# Calculated density of states near the Fermi level and Fermi velocity of crystals with the rock-salt structure

The following table contains calculated values of density of states near the Fermi level and Fermi velocity for 8 crystals with the rock-salt structure. The calculations were carried out in FLEUR MaX-R8.1 with PBE. A different method, PBEsol, had been used to relax the crystal structures before these calculations were made. The column of mean atomic mass was not produced by the calculations. It is simply worked out from the formula.

| crystal | mean atomic mass (u) | DOS within 0.2 eV of the Fermi level (states/eV per atom) | mean Fermi velocity (×10⁵ m/s) |
|---|---|---|---|
| HoBi | 186.95 | 8.9 | 0.3 |
| HoSb | 143.34 | 8.8 | 0.3 |
| HoAs | 119.93 | 8.5 | 0.3 |
| HoP | 97.95 | 8.3 | 0.3 |
| CeN | 77.06 | 1.2 | 2.4 |
| InBi | 161.90 | 0.6 | 11.1 |
| InSb | 118.29 | 0.6 | 10.0 |
| PtH | 98.04 | 0.3 | 7.3 |

When the crystals are compared in pairs, the one with the higher density of states near the Fermi level usually has the lower Fermi velocity. An exception to this tendency is formed by InBi and PtH. The density of states near the Fermi level of InBi is higher (0.6 states/eV per atom against 0.3 states/eV per atom), yet its Fermi velocity (11.1 ×10⁵ m/s) is higher than that of PtH (7.3 ×10⁵ m/s). When the mean Fermi velocity is taken separately, 0.3 ×10⁵ m/s is obtained for the 4 crystals that contain holmium and 7.7 ×10⁵ m/s for the others.